# Band gap and formation energy of crystals of space group P1

Calculations with PBE in Quantum ESPRESSO give the band gap and formation energy for the 10 crystals of space group P1 in the table below. The mean atomic mass column is read off the formula of each crystal and was not calculated.

```
crystal       band gap (eV)  mean atomic mass (u)  formation energy (eV/atom)
NaLi7B4O10             4.49                 12.49                     -2.2511
GaIn3Se3S3             0.00                 74.73                     -0.4726
Li3NbTe4O12            3.01                 40.81                     -1.4816
AlGaBiP                0.00                 84.16                     -0.1205
Na7AgB4O10             2.70                 21.46                     -1.9363
In5BAs4P2              0.00                 78.88                     -0.0632
In4As2PN               0.00                 81.76                     -0.0475
Li3TaTe4O12            3.05                 45.21                     -1.5100
Li3VTe4O12             1.97                 38.71                     -1.4263
Ga2In2Sb2AsP           0.00                 89.81                     -0.2018
```

As a rule of thumb, a larger band gap goes with a lower formation energy in this table, with some exceptions. Li3NbTe4O12 and Na7AgB4O10 go against the tendency. Although the band gap of Li3NbTe4O12 is larger (3.01 eV versus 2.70 eV), its formation energy is higher than that of Na7AgB4O10 (-1.4816 eV/atom versus -1.9363 eV/atom).